## Crystals that contain copper: density, elastic constant C44, Young's modulus and minimum optical phonon frequency

Here we look at 21 crystals that contain copper. Their density, elastic constant C44, Young's modulus and minimum optical phonon frequency were calculated with EAM, using LAMMPS 22 Jul 2025, and are collected in the table.

```
crystal     structure  density (g/cm³)  C44 (GPa)  Young's modulus (GPa)  min. optical phonon at Γ (cm⁻¹)
NiCu2Ag         P-3m1            9.125       26.8                   82.6                             51.9
Cu3Pd2           R-3m           10.083       33.7                  103.6                             51.4
Co5CuAg2         P3m1            9.220       37.4                  120.6                             35.4
CoCu2Ag           R3m            9.182       28.5                   90.5                             59.8
Co3Cu3Pt2        P4mm           13.266       83.7                  141.8                             88.2
CoCu3        P6_3/mmc            8.815       39.7                  141.0                            106.4
NiCu2Pt        I4/mmm           13.497       90.0                  159.8                            148.1
NiCu2Pt           R3m           12.969       43.5                  128.8                             60.9
TiCu             P3m1            6.059       36.2                   88.1                             55.7
Al5Cu            R-3c            3.435       27.4                   87.0                             76.2
CuAgPt2        P4/mmm           16.457       92.8                  180.6                            110.1
CoCu2Pt2          R3m           15.208       44.7                  136.5                             41.8
CoCu2Ag        P4/mmm            9.112       58.0                  103.1                             86.8
CoCu6Ag        P4/mmm            9.011       46.7                   80.5                             84.1
Al3CuPt          P3m1            7.143       21.8                   35.9                             62.0
Co2NiCu        P4/mmm            8.876      105.3                  181.6                            198.6
NiCu3      Cu3Au type            8.916       91.4                  158.9                            178.8
Ti3Cu7Mo3         R3m            7.945       42.2                  150.4                             74.9
Ni3CuAg2         P3m1            9.260       28.7                   89.6                             21.5
Ti7Al4Cu3        P4mm            4.635       42.3                   72.8                             34.1
Al3Cu      Cu3Au type            3.854       49.5                  106.2                            161.0
```

On the whole, a higher elastic constant C44 goes with a higher minimum optical phonon frequency in this table. Not every pair follows this. Although CoCu2Pt2 has a higher elastic constant C44 than Al5Cu (44.7 GPa against 27.4 GPa), its minimum optical phonon frequency is lower (41.8 cm⁻¹ against 76.2 cm⁻¹).